The table below lists the band gap, effective hole mass and effective electron mass of 8 crystals that contain mercury. I calculated all values with PBE+D3(BJ) in CP2K 2026.2. The structures used here had already been relaxed with PBEsol.

| crystal | structure | band gap (eV) | hole mass (mₑ) | electron mass (mₑ) |
|---|---|---|---|---|
| ZnCdHgTe3 | P3m1 | 0.33 | 0.1 | 0.03 |
| Zn2HgSe3 | Imm2 | 0.38 | 0.1 | 0.04 |
| ZnCd3HgTe5 | Cm | 0.48 | 0.1 | 0.04 |
| Mg2Cd2HgSe5 | R3m | 0.48 | 0.2 | 0.07 |
| Zn2CdHgTe4 | I-4 | 0.57 | 0.1 | 0.05 |
| Zn3Cd2HgS6 | P3m1 | 0.77 | 0.4 | 0.13 |
| Mg2Cd2HgS5 | R3m | 0.95 | 0.4 | 0.14 |
| ZnHgSiSe2S2 | P-4 | 1.17 | 0.6 | 0.18 |

Crystals with a larger band gap mostly have a larger effective electron mass as well. One counterexample is Zn2CdHgTe4 compared with Mg2Cd2HgSe5. Its band gap is larger (0.57 eV versus 0.48 eV), while its effective electron mass is smaller (0.05 mₑ versus 0.07 mₑ). The band gap ranges from 0.33 eV for ZnCdHgTe3 up to 1.17 eV for ZnHgSiSe2S2. These results say nothing about whether each crystal can be made. A few exist only on paper.